**Table: distance to the site's neighbours, substitution energy and density of states near the Fermi level for point defects in crystals that contain titanium**

All values below come from r2SCAN+D3(BJ) calculations in VASP and give the distance to the site's neighbours, substitution energy and density of states near the Fermi level of 8 point defects in crystals that contain titanium.

```
crystal,crystal structure,defect,mean distance to neighbours (Å),substitution energy (eV),DOS within 0.4 eV of the Fermi level (states/eV per atom)
TiPtTe2Se2,P-3m1,"Rh-doped, cell of 24 atoms",2.62,-0.128,0.51
TiMoTe2S2,P3m1,"Cl-doped, cell of 24 atoms",2.54,0.491,0.51
TiTe2,CdI2 type,"V-doped, cell of 27 atoms",2.75,1.155,0.43
TiMoS4,P-6m2,"As-doped, cell of 24 atoms",2.54,1.914,0.36
Zr2TiSe6,C2/m,"Ta-doped, cell of 27 atoms",2.59,2.055,0.31
TiSe2,CdI2 type,"Mg-doped, cell of 27 atoms",2.65,2.108,0.26
HfTiTe2Se2,Pm,"As-doped, cell of 24 atoms",2.57,0.899,0.23
HfTiSe2S2,P2/m,"Al-doped, cell of 24 atoms",2.48,2.115,0.21
```

Splitting the table gives a mean density of states near the Fermi level of 0.42 states/eV per atom for the 4 crystals that contain tellurium and 0.28 states/eV per atom for the rest. As a rule, where the substitution energy is higher, the density of states near the Fermi level is lower. Not every pair follows the rule. The substitution energy of As-doped TiMoS4 is higher than that of As-doped HfTiTe2Se2, 1.914 eV against 0.899 eV, yet its density of states near the Fermi level, 0.36 states/eV per atom, is higher than that of As-doped HfTiTe2Se2, 0.23 states/eV per atom.

Each defect is neutral. Atoms removed or added are exchanged with the pure elements.